Crystals of space group I-42m: formation energy, minimum direct gap and effective hole mass

For 12 crystals of space group I-42m we calculated the formation energy, minimum direct gap and effective hole mass with r2SCAN in the unnamed code, and the results are gathered in the table below.

| crystal | formation energy (eV/atom) | minimum direct gap (eV) | hole mass (mₑ) |
|---|---|---|---|
| Ga4SbAsP2 | −0.390 | 1.0 | 0.16 |
| CdAg2SiTe4 | −0.222 | 0.6 | 0.21 |
| AlAgHg2Se4 | −0.493 | 0.4 | 0.22 |
| LiGa2CuTe4 | −0.522 | 0.5 | 0.26 |
| BeAl2SiAs4 | −0.440 | 1.5 | 0.27 |
| MgCd2HgSe4 | −0.806 | 1.1 | 0.28 |
| BaNa2SiTe4 | −1.034 | 1.4 | 0.73 |
| SrZrAl2O6 | −3.301 | 3.3 | 1.01 |
| SrTiAl2O6 | −3.077 | 2.0 | 1.06 |
| YScAl2O6 | −3.495 | 3.5 | 1.11 |
| SrSn2PbO6 | −2.025 | 2.7 | 1.42 |
| Mg2GaAgS4 | −1.163 | 2.7 | 1.99 |

- There is a general tendency for the formation energy to be lower in crystals whose effective hole mass is larger, with some exceptions.
- Mg2GaAgS4 and SrZrAl2O6 break the pattern: Mg2GaAgS4 has the larger effective hole mass of the two (1.99 mₑ versus 1.01 mₑ), and still its formation energy (−1.163 eV/atom) is higher than that of SrZrAl2O6 (−3.301 eV/atom).
- Taken as a group, the 4 crystals that contain oxygen have a mean formation energy of −2.974 eV/atom, the others one of −0.634 eV/atom.
- CdAg2SiTe4 shows the highest formation energy in this set, −0.222 eV/atom, and YScAl2O6 the lowest, −3.495 eV/atom.